## Crystals of space group I-4m2 and their calculated elastic constant C12, elastic constant C11 and transverse speed of sound

Using MACE 0.3.16 with MACE-MPA-0, we computed the elastic constant C12, elastic constant C11 and transverse speed of sound of 12 crystals of space group I-4m2, and the table reports the results. Calculations of this kind do not show whether all of these crystals can be made, and some of them exist only on paper.

| crystal | C12 (GPa) | C11 (GPa) | transverse speed of sound (km/s) |
|---|---|---|---|
| ZrCoNiSi2 | 86.0 | 282 | 3.8 |
| YScIn2N4 | 98.2 | 265 | 3.7 |
| TiMoN | 173.5 | 439 | 3.4 |
| Ga3AsP2 | 36.9 | 140 | 3.1 |
| Al5SbAs4 | 35.9 | 123 | 2.9 |
| ZrNiPtSi2 | 107.9 | 236 | 2.9 |
| LaGdSi4 | 72.0 | 112 | 2.7 |
| ErCoAuB2 | 134.5 | 239 | 2.6 |
| In5AsP4 | 34.7 | 108 | 2.4 |
| SrTiNiAs2 | 46.5 | 126 | 2.3 |
| GaIn2Sb2P | 23.2 | 85 | 2.1 |
| BaCuRuAs2 | 33.2 | 97 | 2.0 |

As a rule, though not without exceptions, the crystals with the higher elastic constants C11 also show the higher transverse speeds of sound. An example that departs from the trend is ErCoAuB2. Its elastic constant C11 of 239 GPa lies above the 123 GPa of Al5SbAs4, yet its transverse speed of sound is lower: 2.6 km/s against 2.9 km/s.

SrTiNiAs2 and LaGdSi4 also depart from the trend. Although SrTiNiAs2 has the higher elastic constant C11 of the two, 126 GPa compared with 112 GPa, its transverse speed of sound is lower, 2.3 km/s against 2.7 km/s. The highest transverse speed of sound in the table belongs to ZrCoNiSi2 (3.8 km/s), and the lowest to BaCuRuAs2 (2.0 km/s).